## A table of crystals that contain gold and their density and volume per atom

We calculated the density and volume per atom of 12 crystals that contain gold. The method was MACE-MPA-0, and the program was MACE. The results fill the table below.

```
crystal       structure  density (g/cm³)  volume per atom (Å³)
Zn2CuAu         Heusler             11.0                  14.7
RbLaAu4O8           I-4              8.9                  15.1
Al3CoAu            P3m1              7.3                  15.4
AgAu3        Cu3Au type             16.1                  18.0
MgScAu6           P-6m2             14.3                  18.2
ZrAu4              Pnma             15.8                  18.5
LaAuO2             R-3m              7.8                  19.6
Mg2Cd2AgAu        P-6m2              8.0                  20.0
In3Au3Sb2N2        P4mm              9.4                  21.2
In2Au3            P-3m1             12.3                  22.1
Au2S              Pn-3m              9.4                  25.1
CsNaAu2          P4/mmm              7.1                  31.9
```

The density ranges from 7.1 g/cm³ for CsNaAu2 up to 16.1 g/cm³ for AgAu3. The density and the volume per atom show no clear link in this table. A crystal's density depends only on how heavy its atoms are on average and how much room each one has. The mean atomic mass in u, divided by the volume per atom in Å³, times 1.6605, gives the density in g/cm³.